The following table gives the elastic constant C11 and bulk modulus of 10 crystals that contain hafnium. Every value in it was calculated with PET-OMat-S in UPET.

```json
[
  {"crystal": "Zr3Hf", "structure": "Cu3Au type", "C11 (GPa)": 113.0, "bulk modulus (GPa)": 86},
  {"crystal": "HfSi3Ge2C2", "structure": "P3m1", "C11 (GPa)": 156.1, "bulk modulus (GPa)": 103},
  {"crystal": "Sr2ZrHfO6", "structure": "P4/mmm", "C11 (GPa)": 276.0, "bulk modulus (GPa)": 157},
  {"crystal": "HfNiO3", "structure": "R-3", "C11 (GPa)": 293.5, "bulk modulus (GPa)": 163},
  {"crystal": "Zr2HfWO8", "structure": "P-4m2", "C11 (GPa)": 377.8, "bulk modulus (GPa)": 186},
  {"crystal": "ZrHfCrN3", "structure": "P3m1", "C11 (GPa)": 432.8, "bulk modulus (GPa)": 217},
  {"crystal": "Hf3SiN4", "structure": "Pm-3m", "C11 (GPa)": 463.2, "bulk modulus (GPa)": 220},
  {"crystal": "Hf2Nb2CrN5", "structure": "I4/mmm", "C11 (GPa)": 386.0, "bulk modulus (GPa)": 242},
  {"crystal": "Hf3TaC4", "structure": "R-3m", "C11 (GPa)": 486.7, "bulk modulus (GPa)": 249},
  {"crystal": "HfNb4C2N3", "structure": "R3m", "C11 (GPa)": 431.0, "bulk modulus (GPa)": 269}
]
```

I find the highest bulk modulus for HfNb4C2N3, at 269 GPa, and the lowest for Zr3Hf, at 86 GPa. Where the elastic constant C11 is higher, the bulk modulus is mostly higher as well. I would point to ZrHfCrN3 and Hf2Nb2CrN5 as a case that goes against this. Although ZrHfCrN3 has the higher elastic constant C11 (432.8 GPa, compared with 386.0 GPa), its bulk modulus (217 GPa) is lower than that of Hf2Nb2CrN5 (242 GPa). If I average the bulk modulus over the 4 crystals that contain nitrogen, I get 237 GPa. For the rest the mean is 157 GPa.